# Calculated distance to the site's neighbours and change in volume per atom of point defects in crystals that contain germanium

Using VASP 6.6.1, we computed the distance to the site's neighbours and change in volume per atom of 10 point defects in crystals that contain germanium at the PBEsol level. The results are listed in the table.

| crystal | crystal structure | defect | mean distance to neighbours (Å) | change in volume (%) |
|---|---|---|---|---|
| SiGe | C2/m | 12.5% N, −1% biaxial strain in the (11-20) plane | 2.188 | -4.27 |
| Ge3Sn | P3m1 | 25% In | 2.635 | -0.25 |
| ZrGeTe | P4/nmm | 12.5% Hf | 2.924 | -0.15 |
| Ni3Ge | Cu3Au type | 25% Ga | 2.496 | 0.04 |
| Ge2SnN4 | R3m | Ga-doped, cell of 28 atoms | 2.004 | 0.55 |
| Si7Ge4SnC4 | P3m1 | 14.3% Ga | 2.086 | 1.80 |
| NaLiGeTeO6 | R3 | Sn-doped, cell of 40 atoms | 2.070 | 2.15 |
| TiGeO4 | Cmmm | 25% N | 1.976 | 3.99 |
| Li2CdSiGe2 | R3m | Pb-doped, cell of 24 atoms | 3.063 | 5.53 |
| Ge3N4 | Fd-3m | Se-doped, cell of 28 atoms | 2.393 | 6.35 |

Among the crystals considered, Pb-doped Li2CdSiGe2 has the largest distance to the site's neighbours (3.063 Å), whereas TiGeO4 with 25% N has the smallest distance to the site's neighbours (1.976 Å). The change in volume per atom and the distance to the site's neighbours vary largely independently of one another in the present data.